Data for crystals of space group C2/c: density and maximum zone-centre phonon frequency without LO shift

The 11 crystals of space group C2/c below are listed with their density and maximum zone-centre phonon frequency without LO shift, computed by PET-OMat-S in UPET.

\begin{tabular}{lrr}
\hline
crystal & density (g/cm³) & max. phonon at Γ, no LO shift (cm⁻¹) \\
\hline
In2AuSb2 & 8.63 & 123 \\
Hg2As3I & 7.27 & 236 \\
Ni2Pd & 9.98 & 264 \\
NaLiGe2 & 2.73 & 316 \\
Rb3GaP2 & 2.54 & 465 \\
Ba2MnO3 & 5.51 & 557 \\
BiO2 & 8.95 & 624 \\
LaTaO4 & 7.55 & 777 \\
YTaO4 & 7.36 & 794 \\
ScTaO4 & 7.07 & 795 \\
LuTaO4 & 9.70 & 800 \\
\hline
\end{tabular}

Of the crystals listed, Ni2Pd has the highest density (9.98 g/cm³) and Rb3GaP2 the lowest (2.54 g/cm³). The density does not follow the maximum zone-centre phonon frequency without LO shift in any consistent way here. Replacing one element by the next heavier member of its group raises the density each time (ScTaO4 7.07 g/cm³, YTaO4 7.36 g/cm³, LaTaO4 7.55 g/cm³).